Below are 7 point defects in crystals that contain silicon with their gap between filled and empty levels, change in volume per atom and maximum atomic spin moment. All values were calculated with PBEsol using Quantum ESPRESSO.

| crystal | crystal structure | defect | gap between filled and empty levels (eV) | change in volume (%) | max. spin moment of an atom (μB) |
|---|---|---|---|---|---|
| Si2GeO6 | C2 | 12.5% B | 0.1 | −3.20 | 0.173 |
| Ge2SiN4 | I-42d | 12.5% In | 0.0 | 3.18 | 0.101 |
| SiO2 | Fddd | B-doped, cell of 36 atoms | 0.0 | −2.97 | 0.174 |
| Si3Ge3N8 | P-6 | 12.5% C | 0.1 | 2.62 | 0.376 |
| Si3N4 | I-43d | Al-doped, cell of 28 atoms | 0.0 | 1.52 | 0.061 |
| SiGeO4 | Cm | 25% B | 0.1 | −6.28 | 0.222 |
| Si2N2O | Cmc2_1 | C-doped, cell of 30 atoms | 1.2 | 1.44 | 0.387 |

The tendency is clear but not strict: a larger maximum atomic spin moment usually means a larger gap between filled and empty levels. B-doped SiO2 goes against this: its maximum atomic spin moment is larger than that of Si2GeO6 with 12.5% B (0.174 μB against 0.173 μB), yet its gap between filled and empty levels is smaller (0.0 eV against 0.1 eV). Maximum atomic spin moment ranges from 0.061 μB for Al-doped Si3N4 to 0.387 μB for C-doped Si2N2O.